### Effective electron mass and mean nearest-neighbour distance for a set of crystals of space group P4/mmm

Here we collect calculated effective electron mass and mean nearest-neighbour distance for 6 crystals of space group P4/mmm. The calculations used optB88-vdW and were run in CP2K 2026.2. Keep in mind that the mean atomic mass is taken from the formula and is not an outcome of the calculations.

| crystal | electron mass (mₑ) | mean atomic mass (u) | mean nearest-neighbour distance (Å) |
|---|---|---|---|
| MgO | 0.36 | 20.2 | 2.0063 |
| Rb4SeS | 0.31 | 75.5 | 3.3988 |
| LiCuCl2 | 0.30 | 35.3 | 2.5648 |
| CaPbTe2 | 0.14 | 125.6 | 3.2518 |
| CsSnI2Cl | 0.12 | 108.2 | 3.2241 |
| CsSnICl2 | 0.12 | 89.9 | 3.1200 |

Crystals with a larger effective electron mass mostly have a lower mean atomic mass, though this is a tendency and not a strict rule. The trend does not hold for CaPbTe2 and CsSnICl2. The effective electron mass is 0.14 mₑ for CaPbTe2 and 0.12 mₑ for CsSnICl2, while the mean atomic mass is 125.6 u and 89.9 u respectively, so the mean atomic mass of CaPbTe2 is higher.